Results for films that contain palladium: mean nearest-neighbour distance, surface energy, density of states near the Fermi level and net spin moment per atom

Calculations with PBEsol in Quantum ESPRESSO 7.5 yield the mean nearest-neighbour distance, surface energy, density of states near the Fermi level and net spin moment per atom of 9 films that contain palladium, which the table collects.

```
crystal         crystal structure    film  mean nearest-neighbour distance (Å)  surface energy (J/m²)  DOS within 0.2 eV of the Fermi level (states/eV per atom)  net moment per atom (μB)
Ni2Pd(11-20)                P-3m1   6.5 Å                               2.4053                  2.172                                                      1.766                      0.60
NiPd(11-20)                  R-3m   5.3 Å                               2.4619                  2.114                                                      1.756                      0.57
CoNi2Pd2(110)                I4mm   5.6 Å                               2.4612                  2.222                                                      1.569                      0.83
CoNiPd2(110)                 Pmmm   4.3 Å                               2.4666                  1.895                                                      1.511                      0.83
CoPd(11-20)                  R-3m   9.2 Å                               2.4832                  2.086                                                      1.267                      1.10
Fe3Pd(110)                  Fm-3m   8.3 Å                               2.4694                  2.156                                                      0.926                      2.22
Mn2PdPt(110)                 Pmmm   6.6 Å                               2.6149                  1.637                                                      0.523                      2.23
MnPdTe2(10-10)              P-3m1  14.3 Å                               2.7435                  0.550                                                      0.514                      0.90
MnPd(110)               CsCl type  17.4 Å                               2.6337                  1.556                                                      0.493                      2.22
```

With 2.23 μB, Mn2PdPt(110) has the largest net spin moment per atom of all, while the net spin moment per atom of NiPd(11-20), 0.57 μB, is the smallest in the table. In most cases, where the density of states near the Fermi level is higher, the net spin moment per atom is smaller. Fe3Pd(110) and MnPdTe2(10-10) depart from this pattern. The density of states near the Fermi level is higher for Fe3Pd(110) (0.926 states/eV per atom) than for MnPdTe2(10-10) (0.514 states/eV per atom), yet the net spin moment per atom of Fe3Pd(110), at 2.22 μB, is larger than the 0.90 μB found for MnPdTe2(10-10). The 4 crystals that contain nickel have a mean net spin moment per atom of 0.71 μB, the others one of 1.73 μB. Mn2PdPt(110) and MnPdTe2(10-10) have nearly the same density of states near the Fermi level, 0.523 states/eV per atom and 0.514 states/eV per atom, but clearly different net spin moment per atom: 2.23 μB against 0.90 μB.